For 7 crystals of space group P1, the Poisson's ratio, transverse speed of sound and longitudinal speed of sound were calculated with MACE-MPA-0 using MACE, and the results are collected in the table below.

```
crystal	Poisson's ratio	transverse speed of sound (km/s)	longitudinal speed of sound (km/s)
Rb8SiGeO8	0.40	1.3	3.3
MgGeSbAs	0.39	1.5	3.5
CoCu2Ag2Rh3	0.34	2.2	4.6
MgZnCdO3	0.36	2.5	5.3
Hf2NbWO8	0.33	2.7	5.3
Li2In2SiGe3O12	0.29	3.1	5.7
Na2Ga2SiGe3O12	0.28	3.4	6.1
```

In most cases, a higher transverse speed of sound is accompanied by a higher longitudinal speed of sound. Some of the crystals considered here exist only on paper, and calculations of this kind cannot reveal which of them can be made.